This page gives calculated volume per atom and density for 14 crystals that contain germanium. The calculations were done in MACE at the MACE-MPA-0 level.

<table>
<tr><th>crystal</th><th>structure</th><th>volume per atom (Å³)</th><th>density (g/cm³)</th></tr>
<tr><td>Si4Ge4SnC</td><td>Imm2</td><td>20.400</td><td>4.343</td></tr>
<tr><td>ZrTiGe2O8</td><td>C222</td><td>12.173</td><td>4.687</td></tr>
<tr><td>Ge5Pb</td><td>P3m1</td><td>26.121</td><td>6.043</td></tr>
<tr><td>TiWGe</td><td>P-62m</td><td>15.798</td><td>10.663</td></tr>
<tr><td>ZnGe3O4</td><td>Cmmm</td><td>12.860</td><td>5.605</td></tr>
<tr><td>Ti3NiPd2Ge3</td><td>Amm2</td><td>15.169</td><td>7.700</td></tr>
<tr><td>CoPdSiGe</td><td>P4mm</td><td>13.526</td><td>8.166</td></tr>
<tr><td>ScGeBiTe2Se2</td><td>Pmm2</td><td>29.713</td><td>5.906</td></tr>
<tr><td>TiTaSi2Ge2</td><td>F222</td><td>15.225</td><td>7.821</td></tr>
<tr><td>GeSn3</td><td>I-42d</td><td>25.990</td><td>6.848</td></tr>
<tr><td>SrAl2Ge2</td><td>P-3m1</td><td>23.424</td><td>4.067</td></tr>
<tr><td>ZrGeO3</td><td>Pnma</td><td>12.944</td><td>5.436</td></tr>
<tr><td>Si2GeSb4</td><td>P2_1/m</td><td>32.415</td><td>4.507</td></tr>
<tr><td>ZrGe2SnO6</td><td>R3m</td><td>14.668</td><td>5.108</td></tr>
</table>

In terms of density, SrAl2Ge2 sits at the low end with 4.067 g/cm³ and TiWGe at the high end with 10.663 g/cm³. There is no clear pattern linking the density to the volume per atom in this table. To get the density, take the mean atomic mass in u, divide it by the volume per atom in Å³, and multiply by 1.6605. The result is in g/cm³. Averaged over the 4 crystals that contain titanium, the density is 7.718 g/cm³. For the rest it is 5.603 g/cm³. Keep in mind that these calculations say nothing about whether every crystal here can be made. Some are known only on paper.